### Computed values of net spin moment per atom and density for crystals that contain cobalt

Using PBE in VASP, the net spin moment per atom and density were calculated for 6 crystals that contain cobalt, and these values make up the table below.

```
crystal      structure  net moment per atom (μB)  density (g/cm³)
Al4CoNiCu2      P4/mmm                     0.060            5.814
Fe14CoPd         Pm-3m                     2.338            8.252
CoCuAu2Pd2          Pm                     0.375           13.301
Ti2Nb2Co5Ni     P4/mmm                     0.418            7.965
CoRh            P4/nmm                     0.931           10.671
Cd3CoAgPt3        P4mm                     0.214           13.210
```

For these crystals, the density and the net spin moment per atom vary without any clear connection to each other. The net spin moment per atom ranges from 0.060 μB for Al4CoNiCu2, which has the smallest net spin moment per atom, up to 2.338 μB for Fe14CoPd, which has the largest net spin moment per atom.

With PBE, the volumes generally come out slightly larger than measured, and the densities correspondingly slightly lower.